Each row is one of 10 point defects in crystals that contain oxygen. The columns give the maximum gap near the Fermi level and maximum atomic spin moment. These were calculated in Quantum ESPRESSO with r2SCAN. All structures had been relaxed with PBE first. That is a different method from the one used here.

```
crystal    crystal structure                        defect  max. gap near the Fermi level (eV)  max. spin moment of an atom (μB)
RbClO3                   R3m  Rb vacancy, cell of 34 atoms                                 5.9                              0.04
ScTaSi2O8              I-4m2                        25% Al                                 3.4                              0.15
TiO2                    Pbcn                        25% Nb                                 2.9                              0.27
MgSiO3                  C2/m    Ag-doped, cell of 30 atoms                                 2.7                              0.39
Na5ReO6                 C2/m                        20% Mg                                 1.9                              0.50
Ba2ZrTiO6              Fm-3m                       16.7% N                                 1.3                              0.67
LiCoO2                  R-3m    Cl-doped, cell of 28 atoms                                 0.6                              0.40
KLaTi2O6                Amm2                       8.33% P                                 0.5                              0.43
Ti3NiO6                   R3                       16.7% N                                 0.4                              1.10
MgZn2O3                 P3m1                       16.7% N                                 0.4                              0.74
```

Crystals with a larger maximum gap near the Fermi level mostly have a smaller maximum atomic spin moment. Na5ReO6 with 20% Mg is an exception. Its maximum gap near the Fermi level is larger than that of Cl-doped LiCoO2 (1.9 eV against 0.6 eV). But its maximum atomic spin moment is larger: 0.50 μB against 0.40 μB. The trend likewise fails for Ba2ZrTiO6 with 16.7% N and KLaTi2O6 with 8.33% P. With 1.3 eV, Ba2ZrTiO6 with 16.7% N has a larger maximum gap near the Fermi level than KLaTi2O6 with 8.33% P at 0.5 eV. But Ba2ZrTiO6 with 16.7% N has a larger maximum atomic spin moment: 0.67 μB against 0.43 μB. The maximum atomic spin moment ranges from 0.04 μB for the Rb vacancy in RbClO3 to 1.10 μB for Ti3NiO6 with 16.7% N.